The table below lists defect formation energy and maximum gap near the Fermi level for 13 point defects in crystals that contain tantalum. All values were calculated at the PBEsol level with GPAW.

| crystal | crystal structure | defect | defect formation energy (eV) | max. gap near the Fermi level (eV) |
|---|---|---|---|---|
| Ba4Ta2O9 | P6_3/m | Ba vacancy (site 2 of 3), cell of 29 atoms | 8.371 | 3.93 |
| YTaO4 | P2/c | Y vacancy, cell of 23 atoms | 13.853 | 3.53 |
| YScTa2O8 | P2 | Sc interstitial, cell of 25 atoms | 2.403 | 3.16 |
| LuTaO4 | P2/c | Ta vacancy, cell of 23 atoms | 17.421 | 2.98 |
| LuScTa2O8 | P2 | O vacancy (next to 1 Lu, 1 Sc and 1 Ta), cell of 23 atoms | 6.836 | 2.80 |
| MgTaNbO6 | P-42_1m | Nb-on-Ta antisite, cell of 36 atoms | 0.527 | 2.36 |
| Ta3SbO10 | Pm | O vacancy (site 8 of 10), cell of 27 atoms | 1.988 | 2.33 |
| TaNbO5 | Pmc2_1 | Ta vacancy, cell of 27 atoms | 18.557 | 1.93 |
| ScTaPb2O6 | Amm2 | O vacancy (next to 2 Sc), cell of 29 atoms | 4.808 | 1.51 |
| TaNbAg2O6 | R-3 | Ta-on-Nb antisite, cell of 40 atoms | -0.535 | 1.39 |
| Ta3NbO10 | Amm2 | Ta vacancy (site 3 of 3), cell of 27 atoms | 18.425 | 1.35 |
| TaVO5 | P4/nmm | V vacancy, cell of 27 atoms | 16.059 | 1.06 |
| ZrTaS4 | – | S-on-Ta antisite, sheet, cell of 36 atoms | 4.508 | 0.31 |

In this table the maximum gap near the Fermi level is largest for the Ba vacancy in Ba4Ta2O9 and smallest for the S-on-Ta antisite in ZrTaS4, with values of 3.93 eV and 0.31 eV. Sorting the crystals by maximum gap near the Fermi level gives no systematic ordering of the defect formation energy.